Crystals that contain niobium and their calculated formation energy and mean nearest-neighbour distance

For 8 crystals that contain niobium the table gives formation energy and mean nearest-neighbour distance. The numbers were calculated with PBE, run in GPAW.

| crystal | formation energy (eV/atom) | mean nearest-neighbour distance (Å) |
|---|---|---|
| Ta2NbWO8 (P2/m) | -2.357 | 2.02 |
| ZrNbPb2O6 (R3m) | -2.209 | 2.15 |
| Nb3VC2 (P3m1) | -0.510 | 2.15 |
| NbPbO3 (cubic perovskite) | -1.990 | 2.21 |
| Nb2S5 (I4/mmm) | -0.540 | 2.33 |
| TaNb2Si6 (C222) | -0.534 | 2.59 |
| Nb3Au (Pm-3n) | -0.110 | 2.69 |
| NbTl6AsSe8 (P-43m) | -0.411 | 2.72 |

Nb3Au has the highest formation energy in the table, -0.110 eV/atom, while Ta2NbWO8 has the lowest, -2.357 eV/atom. Sort by formation energy and the mean nearest-neighbour distance mostly climbs along, though a few crystals step out of line. The trend fails for Nb3VC2 and Nb2S5. Nb3VC2 leads in formation energy, -0.510 eV/atom to -0.540 eV/atom, and yet its mean nearest-neighbour distance of 2.15 Å is smaller than the 2.33 Å of Nb2S5. The mean formation energy is -2.185 eV/atom for the 3 crystals that contain oxygen and -0.421 eV/atom for all the others.